Here we look at 7 sheets that contain antimony. Their band gap, mean nearest-neighbour distance, layer spacing and energy above the bulk were calculated in SIESTA with LDA, and the table below shows the results.

```
crystal          form  band gap (eV)  mean nearest-neighbour distance (Å)  layer spacing (Å)  energy above the bulk (J/m²)
SnBiSbTe4    2 layers          0.409                               3.0663            13.6456                           0.4
Bi2Sb2Te5Se  2 layers          0.369                               3.0250             9.9317                           0.4
Sb2Te3       2 layers          0.388                               3.0251             9.9202                           0.4
Sb4Te5Se     2 layers          0.312                               3.0015             9.8933                           0.4
InSb3Te6     2 layers          0.200                               2.9822             9.8568                           0.4
ScSbTeSe2    3 layers          0.000                               2.7887             9.5697                           0.5
Sb2TeSe2     2 layers          0.316                               2.9134             9.5425                           0.4
```

- As for the band gap, the two ends of the range are marked by SnBiSbTe4 with 0.409 eV and by ScSbTeSe2 with 0.000 eV.
- Crystals with a larger band gap tend to have a larger mean nearest-neighbour distance as well.
- Contrary to this tendency, Sb2TeSe2 has a larger band gap than Sb4Te5Se (0.316 eV against 0.312 eV), while its mean nearest-neighbour distance is smaller (2.9134 Å against 3.0015 Å).